We report the gap between filled and empty levels and maximum shift of a host atom of 9 point defects in crystals that contain arsenic. All values were computed with PBE in VASP.

```
crystal,crystal structure,defect,gap between filled and empty levels (eV),max. shift of a host atom (Å)
AlGaInAs3,P3m1,"Al-on-In antisite, cell of 24 atoms",0.13,0.16
Ga3In3AsP5,P3m1,"As-on-Ga antisite (site 1 of 3), cell of 36 atoms",0.11,0.17
GaInAsP,Cm,"P vacancy (site 1 of 3), cell of 23 atoms",0.00,0.42
Al2In3Sb4As,Cm,"Al-on-In antisite (site 3 of 3), cell of 30 atoms",0.04,0.14
Al5AsP4,I-4,"Al-on-As antisite, cell of 40 atoms",0.24,0.17
Al2Ga2As3P,P3m1,"As-on-Al antisite (next to 1 As and 3 P), cell of 32 atoms",0.15,0.13
Al3Ga3AsP5,Cm,"P vacancy (site 2 of 5), cell of 23 atoms",0.00,0.44
GaIn4As3P2,R3m,"H interstitial, cell of 31 atoms",0.00,0.52
Al4InAs2P3,Cm,"P vacancy (site 3 of 3), cell of 29 atoms",0.00,0.57
```

The mean gap between filled and empty levels is 0.05 eV over the 6 crystals that contain indium. It is 0.13 eV over the remaining crystals. In most cases, the crystals with a larger maximum shift of a host atom have a smaller gap between filled and empty levels. An exception appears for the Al-on-As antisite in Al5AsP4 and the Al-on-In antisite in Al2In3Sb4As. Their maximum shifts of a host atom are 0.17 Å and 0.14 Å, so the maximum shift of a host atom of the Al-on-As antisite in Al5AsP4 is larger. Their gaps between filled and empty levels are 0.24 eV and 0.04 eV, so the gap between filled and empty levels of the Al-on-As antisite in Al5AsP4 is larger.